## Results for crystals of space group R-3m: Young's modulus and Poisson's ratio

We calculated Young's modulus and Poisson's ratio for 10 crystals of space group R-3m. The method was PET-OMAD-S and the program was UPET. The results are collected in the table below. One column needs no calculation at all. The mean atomic mass comes straight from the chemical formula.

<table>
<tr><th>crystal</th><th>Young's modulus (GPa)</th><th>Poisson's ratio</th><th>mean atomic mass (u)</th></tr>
<tr><td>TlBiSe2</td><td>49</td><td>0.2920</td><td>142.8</td></tr>
<tr><td>CuIr</td><td>291</td><td>0.3123</td><td>127.9</td></tr>
<tr><td>MgHfSb2</td><td>56</td><td>0.3528</td><td>111.6</td></tr>
<tr><td>ZnPbSe2</td><td>54</td><td>0.3532</td><td>107.6</td></tr>
<tr><td>VAuO2</td><td>65</td><td>0.3186</td><td>70.0</td></tr>
<tr><td>HfVN2</td><td>356</td><td>0.2717</td><td>64.4</td></tr>
<tr><td>Hf3Si3N8</td><td>364</td><td>0.2516</td><td>52.3</td></tr>
<tr><td>InAlN2</td><td>324</td><td>0.2292</td><td>42.5</td></tr>
<tr><td>YAlN2</td><td>245</td><td>0.2965</td><td>36.0</td></tr>
<tr><td>KN3</td><td>10</td><td>0.3948</td><td>20.3</td></tr>
</table>

Most crystals with a higher Young's modulus have a lower Poisson's ratio. This is a tendency, not a strict rule. VAuO2 and TlBiSe2 go against this tendency. VAuO2 has the higher Young's modulus of the two (65 GPa and 49 GPa), but its Poisson's ratio of 0.3186 is higher than that of TlBiSe2, which is 0.2920. Of all the crystals here, KN3 has the highest Poisson's ratio, with 0.3948. The lowest Poisson's ratio is found for InAlN2, with 0.2292.